**Computed transverse speed of sound and density for a set of crystals of space group P3m1**

Below we give the transverse speed of sound and density for 8 crystals of space group P3m1, as calculated with PET-OMat-S in UPET. The mean atomic mass does not come from the calculations but follows directly from the formula.

```
crystal      transverse speed of sound (km/s)  density (g/cm³)  mean atomic mass (u)
In2Ni2Bi                                1.057            9.269                   111
In5Ni2Ag2Bi                             1.309            8.508                   112
TaVC2                                   2.648            8.440                    64
Co2NiSiGe                               3.016            7.438                    55
ZrHfTi4N6                               4.488            7.248                    45
Ga2CS                                   3.273            4.616                    46
NbSi3C4                                 5.049            4.076                    28
Al6As5P                                 3.467            3.402                    47
```

The mean atomic mass and the transverse speed of sound run in opposite directions: where the mean atomic mass is higher, the transverse speed of sound is usually lower. Compared with In2Ni2Bi, In5Ni2Ag2Bi has a higher mean atomic mass (112 u against 111 u), yet a higher transverse speed of sound (1.309 km/s against 1.057 km/s), contrary to the trend.

Such calculations cannot tell whether each crystal is accessible in practice. Some of the structures exist only on paper.